### Volume per atom and band gap of crystals of four elements

Below, volume per atom and band gap for 10 crystals of four elements. All of it was calculated in VASP 6.6.1 at the LAK level.

```
crystal	structure	volume per atom (Å³)	band gap (eV)
AlIn2Sb2N	I-4m2	27.0	0.00
ZnCu2GeS4	I-42m	19.4	0.89
TaNbCN	Cm	11.3	0.00
TiNb2AlC2	P6_3/mmc	13.5	0.00
Al2In2Sb3As	Amm2	32.0	0.36
KNb2BiO6	I-42m	13.3	0.00
ZrTiSi2O8	P3	19.4	4.72
GaIn3As3P	Pmm2	27.6	0.55
AlAgPt2W12	P2/m	15.9	0.00
La2MgSiO6	R-3	11.3	4.55
```

Plot band gap against volume per atom for this set and you get a scatter without an obvious trend. Split the table: the 3 crystals that contain indium average 28.9 Å³ in volume per atom, the remaining ones 14.9 Å³. Whether all of these crystals can be made is not something these calculations show. Some exist only on paper so far.